# Poisson's ratio, mean nearest-neighbour distance and transverse speed of sound of crystals of space group C2/m

Here we have 15 crystals of space group C2/m. For each one, the Poisson's ratio, mean nearest-neighbour distance and transverse speed of sound were calculated with SevenNet-0+D3(BJ) in SevenNet 0.13.0.

| crystal | Poisson's ratio | mean nearest-neighbour distance (Å) | transverse speed of sound (km/s) |
|---|---|---|---|
| Y2InCu3O6 | 0.428 | 1.9348 | 1.8 |
| Cd2HgF6 | 0.414 | 2.3565 | 1.5 |
| La2YCu3O6 | 0.403 | 1.9550 | 2.0 |
| HfNbO4 | 0.394 | 1.9770 | 2.5 |
| ScGaCu2O4 | 0.366 | 1.8936 | 2.8 |
| AlInCu2O4 | 0.359 | 1.9007 | 2.8 |
| TaGaO4 | 0.346 | 1.9014 | 2.9 |
| La2ScAlO6 | 0.334 | 2.0259 | 3.2 |
| LuGaO3 | 0.324 | 1.9164 | 2.7 |
| BaZr2O5 | 0.314 | 2.1178 | 3.0 |
| LuAl2GaO6 | 0.285 | 1.8496 | 3.7 |
| ZnSnO3 | 0.279 | 1.9868 | 3.1 |
| Zn2GeSnO6 | 0.275 | 1.9304 | 3.2 |
| Mg8ZnCdO10 | 0.265 | 2.0829 | 4.3 |
| Sr3Ca2O5 | 0.233 | 2.4458 | 3.6 |

Put the mean nearest-neighbour distance next to the Poisson's ratio. No clear pattern shows up in this set. Take HfNbO4 and ZnSnO3. The mean nearest-neighbour distance barely differs, 1.9770 Å versus 1.9868 Å. The Poisson's ratio does differ, 0.394 versus 0.279.